### Calculated volume per atom and effective electron mass of crystals that contain sulfur

The table lists the volume per atom and effective electron mass of 8 crystals that contain sulfur, as calculated at the optB88-vdW level with CP2K.

| crystal | structure | volume per atom (Å³) | electron mass (mₑ) |
|---|---|---|---|
| LaLuNb2S8 | I-4 | 23.56 | 1.301 |
| AlPS4 | I-4 | 22.18 | 0.778 |
| ZrPtS4 | P3m1 | 21.45 | 0.613 |
| Pt3SnS8 | C2/m | 20.16 | 0.464 |
| HfPtS4 | P2/m | 20.78 | 0.429 |
| Cd3PbS4 | R3m | 28.61 | 0.233 |
| Al2CdS4 | spinel | 19.95 | 0.170 |
| Zn3CdSeS3 | P3m1 | 22.59 | 0.123 |

The extremes of the volume per atom are given by Cd3PbS4 with 28.61 Å³ at the upper end and by Al2CdS4 with 19.95 Å³ at the lower end. Within this table, the effective electron mass shows no recognisable trend with the volume per atom. For the 3 entries that contain platinum, the volume per atom averages 20.80 Å³. The remaining entries average 23.38 Å³.